## Films that contain oxygen: minimum direct gap, electron affinity and surface energy

The values in the following table are minimum direct gap, electron affinity and surface energy for 12 films that contain oxygen, all computed with PBEsol in ABINIT.

```
crystal,crystal structure,film,minimum direct gap (eV),electron affinity (eV),surface energy (J/m²)
ZrHfO4(001),P2_1/c,8.0 Å,3.38,3.0,1.532
AlPO4(100),I-4,7.6 Å,3.74,4.7,1.125
AlHO2(010),Pnma,4.3 Å,3.91,4.6,1.856
BaO(001),rock salt,16.8 Å,2.10,1.2,0.370
Li2O(111),antifluorite,7.9 Å,3.04,0.9,0.609
Al2O3(0001),R-3c,13.0 Å,4.92,1.7,1.841
ScGaO3(100),C2/m,12.5 Å,3.56,3.0,0.614
LiAlO2(001),P4_12_12,9.4 Å,3.80,2.6,1.712
AlGaO3(100),C2/m,5.9 Å,3.21,4.0,0.529
SiO2(0001),P3_221,9.1 Å,3.73,4.7,2.405
TaAgO3(11-20),R-3c,8.2 Å,1.87,4.1,1.141
TiO2(10-11),P3_121,3.9 Å,2.68,4.8,0.546
```

In most pairs of crystals, the one with the higher surface energy also has the larger minimum direct gap. The tendency does not hold for TaAgO3(11-20) and AlGaO3(100). Although TaAgO3(11-20) has the higher surface energy, 1.141 J/m² compared with 0.529 J/m², its minimum direct gap of 1.87 eV is smaller than the 3.21 eV of AlGaO3(100). ZrHfO4(001) likewise does not follow the pattern when set beside AlPO4(100). With 1.532 J/m² against 1.125 J/m², its surface energy is higher, while its minimum direct gap is smaller: 3.38 eV for ZrHfO4(001) and 3.74 eV for AlPO4(100). Averaged over the 5 crystals that contain aluminium, the minimum direct gap is 3.92 eV. For the rest it is 2.91 eV. A pair close in surface energy but not in minimum direct gap is AlPO4(100) and TaAgO3(11-20): surface energy 1.125 J/m² and 1.141 J/m², minimum direct gap 3.74 eV and 1.87 eV.